### Computed band gap on the k-point mesh and net spin moment per atom of crystals that contain oxygen

This log entry collects the band gap on the k-point mesh and net spin moment per atom of 10 crystals that contain oxygen, calculated at the PBE+U level in VASP. Gaps under 0.1 eV are given as zero. The column for mean atomic mass is fixed by each formula and was not calculated.

\begin{tabular}{lrrr}
\hline
crystal & gap on the k-point mesh (eV) & mean atomic mass (u) & net moment per atom (μB) \\
\hline
VMnCr2O8 (C2/m) & 0.3 & 28.16 & 0.667 \\
NbMn2NiO8 (C2/c) & 0.0 & 32.46 & 0.583 \\
NaMnMo2O8 (C2/c) & 0.7 & 33.15 & 0.333 \\
Ba3NiOs2O9 (P6\_3/mmc) & 0.3 & 66.34 & 0.267 \\
V2Al2In2O9 (Pbam) & 1.2 & 35.30 & 0.133 \\
MnFeSiO4 (P2\_12\_12\_1) & 2.6 & 28.98 & 0.000 \\
Rb3V2CrO8 (P-3m1) & 2.9 & 38.45 & 0.000 \\
Na2LiCoO3 (P4\_2/mnm) & 1.6 & 22.84 & 0.000 \\
CrTlO3 (Pnma) & 0.7 & 60.87 & 0.000 \\
Na2CoNiO3 (C2/c) & 1.4 & 30.23 & 0.000 \\
\hline
\end{tabular}

As a rule, though with exceptions, the band gap on the k-point mesh is smaller in crystals whose net spin moment per atom is larger. An exception is V2Al2In2O9 against CrTlO3. Its net spin moment per atom is larger (0.133 μB against 0.000 μB), yet its band gap on the k-point mesh is larger (1.2 eV against 0.7 eV).